# Hydrogen interstitials in crystals that contain tin and their calculated defect formation energy and density of states near the Fermi level

Calculations with VASP at the r2SCAN level yielded the defect formation energy and density of states near the Fermi level reported below for 15 hydrogen interstitials in crystals that contain tin.

| crystal | crystal structure | defect | defect formation energy (eV) | DOS within 0.4 eV of the Fermi level (states/eV per atom) |
|---|---|---|---|---|
| La5Sn3 | P6_3/mcm | H interstitial, cell of 33 atoms | −1.0 | 0.831 |
| CuPd2Sn | Pmmm | H interstitial, cell of 33 atoms | 0.1 | 0.429 |
| SnSb | rock salt | H interstitial, cell of 33 atoms | 0.9 | 0.413 |
| Sn4S5 | I4/m | H interstitial, cell of 37 atoms | 0.0 | 0.340 |
| SiSn | Ama2 | H interstitial, cell of 49 atoms | 0.4 | 0.332 |
| Ag4SnBi | F-43m | H interstitial, cell of 25 atoms | 0.5 | 0.312 |
| GaCu6Sn | P-6m2 | H interstitial, cell of 25 atoms | 0.6 | 0.272 |
| Si5Sn | P3m1 | H interstitial, cell of 37 atoms | 1.6 | 0.173 |
| MgCu4Sn | F-43m | H interstitial, cell of 25 atoms | 0.5 | 0.141 |
| Si4GeSn3 | P-43m | H interstitial, cell of 33 atoms | 1.4 | 0.133 |
| Ge3Sn | P3m1 | H interstitial, cell of 37 atoms | 1.2 | 0.129 |
| Si2Ge7Sn5 | R3m | H interstitial, cell of 43 atoms | 1.9 | 0.128 |
| Si2GeSn | P3m1 | H interstitial, cell of 33 atoms | 1.1 | 0.115 |
| Si4GeSn2C5 | P3m1 | H interstitial, cell of 37 atoms | 0.6 | 0.070 |
| Si8Ge5Sn | R3m | H interstitial, cell of 43 atoms | 1.4 | 0.070 |

Of all entries, the H interstitial in Si2Ge7Sn5 shows the highest defect formation energy, 1.9 eV, and the H interstitial in La5Sn3 the lowest, −1.0 eV. Across the table, the density of states near the Fermi level generally runs opposite to the defect formation energy: where the defect formation energy is higher, the density of states near the Fermi level is usually lower. For the H interstitial in Si5Sn and the H interstitial in Si4GeSn2C5 the tendency does not hold. With 1.6 eV, the defect formation energy of the H interstitial in Si5Sn is higher than the 0.6 eV of the H interstitial in Si4GeSn2C5, yet its density of states near the Fermi level, 0.173 states/eV per atom, is higher than 0.070 states/eV per atom. Another case of this kind is the H interstitial in SnSb, whose defect formation energy of 0.9 eV exceeds the 0.5 eV of the H interstitial in MgCu4Sn, yet whose density of states near the Fermi level of 0.413 states/eV per atom is higher than the corresponding 0.141 states/eV per atom. The 6 crystals that contain germanium have a mean defect formation energy of 1.3 eV, while the remaining ones average 0.4 eV.

All defects are neutral, and their energies refer to atoms exchanged with the pure elements.